Computed band gap, density and mean nearest-neighbour distance of selected crystals of space group I-4 that contain tellurium

Listed here are the band gap, density and mean nearest-neighbour distance of 10 crystals of space group I-4 that contain tellurium, as obtained from PBEsol calculations run in Quantum ESPRESSO. The mean atomic mass is given by the formula of each crystal and was not computed.

| crystal | band gap (eV) | density (g/cm³) | mean atomic mass (u) | mean nearest-neighbour distance (Å) |
|---|---|---|---|---|
| In2HgTe4 | 0.5 | 6.51 | 134 | 2.81 |
| In2CdTe4 | 0.8 | 5.90 | 122 | 2.81 |
| Ag2SnPbTe4 | 0.0 | 6.14 | 132 | 2.80 |
| Au2SnPbTe4 | 0.0 | 7.25 | 154 | 2.78 |
| GaInTe5 | 0.7 | 6.18 | 118 | 2.74 |
| Ga2HgTe4 | 0.7 | 6.46 | 121 | 2.66 |
| Cu2SnPbTe4 | 0.0 | 6.25 | 120 | 2.66 |
| CuAgHgSnTe4 | 0.0 | 6.65 | 125 | 2.64 |
| GaInCu2Te4 | 0.2 | 6.04 | 103 | 2.59 |
| GaCu2BTe4 | 0.7 | 6.21 | 90 | 2.40 |

If one sorts the crystals by mean nearest-neighbour distance, the mean atomic mass mostly increases along with it: a larger mean nearest-neighbour distance tends to come with a higher mean atomic mass. Compare GaInTe5 with CuAgHgSnTe4. The mean nearest-neighbour distance of GaInTe5 is larger (2.74 Å against 2.64 Å), while its mean atomic mass is lower (118 u against 125 u), contrary to the tendency. Going down a group in the series Cu2SnPbTe4 2.66 Å, Ag2SnPbTe4 2.80 Å, Au2SnPbTe4 2.78 Å, the mean nearest-neighbour distance does not change in one direction throughout.